Calculated band gaps of crystals of space group C2/m that contain oxygen

The band gaps reported here for 9 crystals of space group C2/m that contain oxygen are calculated values. I obtained them with PBEsol, as implemented in GPAW, and list them in the table. The structures used here had been relaxed with PBE in advance. The mean atomic mass is given for reference and comes from the chemical formula, not from any calculation.

\begin{tabular}{lrr}
\hline
crystal & band gap (eV) & mean atomic mass (u) \\
\hline
Sc2Si2O7 & 4.3 & 23.46 \\
Si3GeO8 & 3.5 & 23.74 \\
V2Zn2O7 & 2.2 & 31.33 \\
AlInO3 & 1.9 & 37.96 \\
TiZn2SnO6 & 2.0 & 39.33 \\
NbO2 & 0.0 & 41.63 \\
Sr2HfSnO6 & 3.7 & 56.84 \\
Sr2TaSnO6 & 0.0 & 57.09 \\
In3Cu5O4 & 0.0 & 60.52 \\
\hline
\end{tabular}

A similar mean atomic mass does not imply a similar band gap here. The mean atomic mass of Sr2HfSnO6 is 56.84 u and that of Sr2TaSnO6 is 57.09 u, but their band gaps are 3.7 eV and 0.0 eV. I observe a general tendency for the band gap to be smaller in crystals whose mean atomic mass is higher, with some exceptions. The trend breaks down for Sr2HfSnO6 relative to AlInO3. Its mean atomic mass is higher, at 56.84 u against 37.96 u, but its band gap is larger, at 3.7 eV against 1.9 eV.

Calculations of this kind do not show whether all of these crystals can be made, and some of them exist only on paper.